Crystals that contain lanthanum: calculated volume per atom, bulk modulus, formation energy and transverse speed of sound

We calculate the volume per atom, bulk modulus, formation energy and transverse speed of sound of 11 crystals that contain lanthanum with PBEsol in VASP, and the table below gives the results.

```
crystal	structure	volume per atom (Å³)	bulk modulus (GPa)	formation energy (eV/atom)	transverse speed of sound (km/s)
CsLaTa2O6	Fm-3m	13.4	204.19	-2.7544	3.155
LaTiAlPbO6	F-43m	11.4	197.08	-2.9094	3.828
KLaTi2O6	P4/mmm	11.8	190.18	-3.1861	4.535
NaLaHf2O6	P4/mmm	13.4	180.46	-3.3561	3.403
LaCeO3	P3m1	15.4	125.91	-3.4156	2.454
LaEuO3	P3m1	15.0	123.99	-3.2504	2.435
LaPt	Cmcm	24.3	95.37	-1.1125	1.464
La4P3S	Pm-3m	26.1	82.68	-1.7787	2.978
LaP	rock salt	26.7	78.19	-1.5611	2.958
La4As3N	Pm-3m	26.3	77.58	-1.2630	2.700
La3Pb	Cu3Au type	31.0	46.02	-0.4248	1.723
```

We see volume per atom and transverse speed of sound move in opposite directions in most rows: a crystal with a larger volume per atom usually has a lower transverse speed of sound. La4P3S and LaEuO3 go against this tendency. The volume per atom of La4P3S is larger (26.1 Å³ against 15.0 Å³), yet its transverse speed of sound is higher (2.978 km/s against 2.435 km/s). Of all entries, KLaTi2O6 shows the highest transverse speed of sound (4.535 km/s) and LaPt the lowest transverse speed of sound (1.464 km/s). Among the crystals that contain oxygen, 6 in all, the mean transverse speed of sound is 3.302 km/s. For the rest it is 2.365 km/s.